Computed formation energy, maximum atomic spin moment and volume per atom, crystals that contain manganese

The table lists the formation energy, maximum atomic spin moment and volume per atom of 10 crystals that contain manganese, calculated with PBE in VASP.

```json
[
  {"crystal": "Ca8Mn3Rh2", "structure": "P4mm", "formation energy (eV/atom)": 0.26, "max. spin moment of an atom (μB)": 3.76, "volume per atom (Å³)": 28.90},
  {"crystal": "MnCdTe2", "structure": "C2/m", "formation energy (eV/atom)": -0.17, "max. spin moment of an atom (μB)": 4.09, "volume per atom (Å³)": 26.41},
  {"crystal": "MnZnSe2", "structure": "P-3m1", "formation energy (eV/atom)": -0.39, "max. spin moment of an atom (μB)": 4.27, "volume per atom (Å³)": 19.86},
  {"crystal": "Mn9Mo4As", "structure": "P6_3/mmc", "formation energy (eV/atom)": 0.35, "max. spin moment of an atom (μB)": 2.85, "volume per atom (Å³)": 14.64},
  {"crystal": "VMn5As4", "structure": "Cmc2_1", "formation energy (eV/atom)": -0.18, "max. spin moment of an atom (μB)": 3.12, "volume per atom (Å³)": 14.56},
  {"crystal": "Mn3Sn", "structure": "I4/mmm", "formation energy (eV/atom)": 0.04, "max. spin moment of an atom (μB)": 3.27, "volume per atom (Å³)": 14.35},
  {"crystal": "MnRhSi", "structure": "Pnma", "formation energy (eV/atom)": -0.57, "max. spin moment of an atom (μB)": 3.34, "volume per atom (Å³)": 13.77},
  {"crystal": "Mn3Fe3C", "structure": "Fd-3m", "formation energy (eV/atom)": 0.11, "max. spin moment of an atom (μB)": 2.33, "volume per atom (Å³)": 10.80},
  {"crystal": "Mg2TiMnO6", "structure": "P4/mmm", "formation energy (eV/atom)": -2.12, "max. spin moment of an atom (μB)": 2.62, "volume per atom (Å³)": 10.76},
  {"crystal": "Mn4Be8Pd", "structure": "I4/mmm", "formation energy (eV/atom)": 0.09, "max. spin moment of an atom (μB)": 0.00, "volume per atom (Å³)": 10.15}
]
```

Sorting by volume per atom shows a tendency: a larger volume per atom is usually paired with a larger maximum atomic spin moment. The tendency does not hold for Mn9Mo4As and MnRhSi. Although Mn9Mo4As has the larger volume per atom, 14.64 Å³ against 13.77 Å³, its maximum atomic spin moment of 2.85 μB is smaller than the 3.34 μB of MnRhSi. Likewise, Ca8Mn3Rh2 and MnZnSe2 do not follow the tendency: although the volume per atom of Ca8Mn3Rh2 (28.90 Å³) is larger than that of MnZnSe2 (19.86 Å³), the maximum atomic spin moment of Ca8Mn3Rh2 (3.76 μB) is smaller than that of MnZnSe2 (4.27 μB). The extremes of maximum atomic spin moment are 4.27 μB for MnZnSe2 and 0.00 μB for Mn4Be8Pd.